For 11 crystals of space group P-42_1m that contain oxygen, the density, lattice parameter a and band gap were calculated with PBE in Quantum ESPRESSO 7.5, and the results are collected in the following table. Unlike the other quantities, the mean atomic mass follows from the formula and is not a calculated result.

| crystal | mean atomic mass (u) | density (g/cm³) | a (Å) | band gap (eV) |
|---|---|---|---|---|
| AlGaWO6 | 41.8 | 6.712 | 4.5876 | 1.4 |
| ZrHfO4 | 55.6 | 7.129 | 4.8887 | 3.8 |
| TiSiO4 | 23.3 | 4.157 | 4.4180 | 1.6 |
| NbWO4 | 56.8 | 8.038 | 4.9678 | 0.0 |
| ZrSiO4 | 30.6 | 4.857 | 4.5508 | 2.8 |
| TaNbO4 | 56.3 | 7.795 | 4.9662 | 0.0 |
| HfTiO4 | 48.4 | 6.840 | 4.7628 | 2.3 |
| TaWO4 | 71.5 | 10.113 | 4.9703 | 0.0 |
| IrWO4 | 73.3 | 10.703 | 4.6392 | 0.0 |
| WMoO4 | 57.3 | 8.390 | 4.9566 | 0.0 |
| HfSiO4 | 45.1 | 7.233 | 4.5460 | 3.2 |

In the series TiSiO4 1.6 eV, ZrSiO4 2.8 eV, HfSiO4 3.2 eV, in which a single element is replaced by the next one down its group, the band gap rises at each step. A tendency is seen for the band gap to decrease as the mean atomic mass increases: crystals with a higher mean atomic mass mostly show a smaller band gap. Comparison of ZrHfO4 with TiSiO4 shows a departure from this pattern. The mean atomic mass of ZrHfO4 is higher (55.6 u compared with 23.3 u), whereas its band gap is larger (3.8 eV compared with 1.6 eV). The comparison of ZrHfO4 with TaNbO4 is instructive. With a mean atomic mass of 55.6 u and 56.3 u, respectively, the two are almost alike in this respect, but their band gaps of 3.8 eV and 0.0 eV are clearly distinct.

The band gaps obtained with PBE usually fall below the measured values.